## Films with (111) faces: work function and density of states near the Fermi level

This table holds calculated values of work function and density of states near the Fermi level for 7 films with (111) faces. The calculations used r2SCAN and were run in VASP 6.6.1. Structures used here come from earlier relaxations with PBE.

```
crystal        crystal structure                     film  work function (eV)  DOS within 0.2 eV of the Fermi level (states/eV per atom)
LiPd3(111)            Cu3Au type                    9.0 Å                4.65                                                       1.08
LiZn(111)                      –  14 Å, Li at the surface                2.94                                                       0.32
ZrIr3(111)            Cu3Au type                   11.5 Å                4.73                                                       0.92
Zr3Al(111)            Cu3Au type                    7.6 Å                4.01                                                       1.70
Ir2P(111)           antifluorite                   12.9 Å                5.00                                                       0.38
YB6(111)                   Pm-3m                    9.5 Å                4.33                                                       0.07
Cs2TaCl6(111)              Fm-3m                   12.3 Å                3.20                                                       1.05
```

The work function and the density of states near the Fermi level show no clear relation in this table. No crystal in the table exceeds the work function of Ir2P(111), and none falls below that of LiZn(111).